## Films with (111) faces that contain iron: maximum atomic spin moment, surface energy and density of states near the Fermi level

For 6 films with (111) faces that contain iron, maximum atomic spin moment, surface energy and density of states near the Fermi level were computed at the PBE level using FLEUR MaX-R8.1 and are summarized in the table.

| crystal | crystal structure | film | max. spin moment of an atom (μB) | surface energy (J/m²) | DOS within 0.2 eV of the Fermi level (states/eV per atom) |
|---|---|---|---|---|---|
| FePd3(111) | Cu3Au type | 4.5 Å | 3.37 | 1.409 | 1.03 |
| GaFe3(111) | Cu3Au type | 6.3 Å | 2.52 | 1.890 | 1.11 |
| Fe3Ge(111) | Cu3Au type | 10.5 Å | 2.36 | 1.515 | 0.61 |
| FeNi3(111) | Cu3Au type | 6.1 Å | 3.00 | 2.022 | 0.91 |
| Fe3Pt(111) | Cu3Au type | 4.3 Å | 2.96 | 1.918 | 1.22 |
| Fe(111) | bcc | 4.9 Å | 2.83 | 2.756 | 1.15 |

The data give no consistent trend linking density of states near the Fermi level to maximum atomic spin moment. FePd3(111) has the largest maximum atomic spin moment in the table (3.37 μB), and Fe3Ge(111) has the smallest maximum atomic spin moment (2.36 μB). Despite similar maximum atomic spin moment (3.00 μB for FeNi3(111), 2.96 μB for Fe3Pt(111)), the density of states near the Fermi level differs markedly: 0.91 states/eV per atom against 1.22 states/eV per atom.